## Table of calculated density and volume per atom: crystals of three elements

For 11 crystals of three elements, the density and volume per atom were calculated with rev-vdW-DF2, using VASP. The results are given in the table below. The mean atomic mass column follows from the chemical formula and does not depend on the calculations.

```
crystal,density (g/cm³),mean atomic mass (u),volume per atom (Å³)
Zr2Te3Se (P3m1),6.10,107,29.2
HfTeSe (P2_1/m),7.64,128,27.9
HfNb2Te6 (P-31m),7.66,126,27.2
Hf2Te2C (I4/mmm),8.13,125,25.5
SiPI (P3m1),4.29,62,24.0
ZnSn4S5 (I4/mmm),4.87,70,23.9
Zr2SeS3 (P-6m2),4.31,60,23.0
GeSnS2 (P2_1/c),4.65,64,22.8
NiAsSe3 (C2/m),5.86,74,21.0
BaGeH4 (P4/nmm),4.41,36,13.4
Zr3HfO8 (P-4m2),7.15,48,11.2
```

In most cases, a higher mean atomic mass goes together with a larger volume per atom. One exception: NiAsSe3 has a higher mean atomic mass than SiPI (74 u against 62 u), while the volume per atom of NiAsSe3 is smaller (21.0 Å³ against 24.0 Å³).